Outward shift of the neighbours and defect formation energy across a set of point defects in crystals that contain carbon

Using GPAW at the PBEsol level, we computed the outward shift of the neighbours and defect formation energy of 17 point defects in crystals that contain carbon. The table collects these results.

```
crystal,crystal structure,defect,mean outward shift of neighbours (Å),defect formation energy (eV)
Si4Ge4SnC,Cm,"Si vacancy (site 3 of 4), cell of 29 atoms",-0.5,0.961
HfSiC2,R3m,"C-on-Si antisite, cell of 28 atoms",-0.3,5.067
Si4SnC5,R3m,"C-on-Si antisite (site 3 of 4), cell of 40 atoms",-0.2,4.427
Si2PbC3,P3m1,"C vacancy (site 4 of 6), cell of 35 atoms",0.0,3.499
SiSnC2,P3m1,"Sn vacancy (site 3 of 3), cell of 35 atoms",0.0,5.522
TiTaNbC3,P3m1,"Ti-on-Nb antisite, cell of 24 atoms",0.0,-0.673
TaNb3C4,P-6m2,"Ta vacancy, cell of 31 atoms",0.0,5.004
Hf2TiC3,P-3m1,"C vacancy (next to 6 Hf), cell of 23 atoms",0.1,1.377
InC,rock salt,"C vacancy, cell of 31 atoms",0.1,-0.577
WSiC2,P3m1,"W-on-Si antisite (site 1 of 2), cell of 32 atoms",0.1,2.367
Ge3C,P3m1,"Ge vacancy (site 5 of 6), cell of 31 atoms",0.1,0.870
Si2GeSnC2,I-4m2,"Sn vacancy, cell of 29 atoms",0.1,2.883
Si5C3,P-43m,"Si-on-C antisite, cell of 32 atoms",0.3,1.042
Si2Ge5C5,Pm,"C vacancy (site 5 of 5), cell of 23 atoms",0.4,0.646
Si4GeSnC4,P3m1,"Si vacancy (site 3 of 4), cell of 29 atoms",0.4,4.216
Si4Ge3C,Amm2,"C-on-Si antisite (next to 2 C), cell of 32 atoms",0.6,3.991
Ga3InC3,P-6m2,"Ga vacancy (4-fold site), cell of 27 atoms",0.9,1.446
```

- The defect formation energy does not follow the outward shift of the neighbours in any recognisable way in this set.
- The defect formation energy is highest for the Sn vacancy in SiSnC2, at 5.522 eV, and lowest for the Ti-on-Nb antisite in TiTaNbC3, at -0.673 eV.
- The 11 crystals that contain silicon have a mean defect formation energy of 3.147 eV, the others one of 1.241 eV.

All defects here are neutral. Their energies refer to atoms exchanged with the pure elements.